Table of surface energy, work function and mean nearest-neighbour distance for films with (111) faces

Calculations with PBE in Quantum ESPRESSO 7.5 yield the surface energy, work function and mean nearest-neighbour distance of the 8 films with (111) faces in the table.

```
crystal,crystal structure,film,surface energy (J/m²),work function (eV),mean nearest-neighbour distance (Å)
W(111),bcc,4.6 Å,3.509,3.98,2.50
Ru(111),fcc,13.2 Å,2.368,4.97,2.64
CoSi2(111),fluorite,9.3 Å,1.501,5.16,2.31
Ti3Sn(111),Cu3Au type,9.6 Å,1.399,4.31,2.81
Ag3Au(111),Cu3Au type,9.6 Å,0.753,4.57,2.91
La3Ga(111),Cu3Au type,11.4 Å,0.710,2.98,3.26
Mg2Pb(111),antifluorite,4.0 Å,0.462,3.60,2.94
Sn(111),fcc,8.4 Å,0.297,3.63,3.21
```

Where the surface energy is higher, the mean nearest-neighbour distance is mostly smaller. A counterexample is W(111), whose surface energy of 3.509 J/m² is higher than the 1.501 J/m² of CoSi2(111), while its mean nearest-neighbour distance, 2.50 Å, is larger than the 2.31 Å found for CoSi2(111). No crystal in the table exceeds the mean nearest-neighbour distance of La3Ga(111) (3.26 Å), and none falls below that of CoSi2(111) (2.31 Å).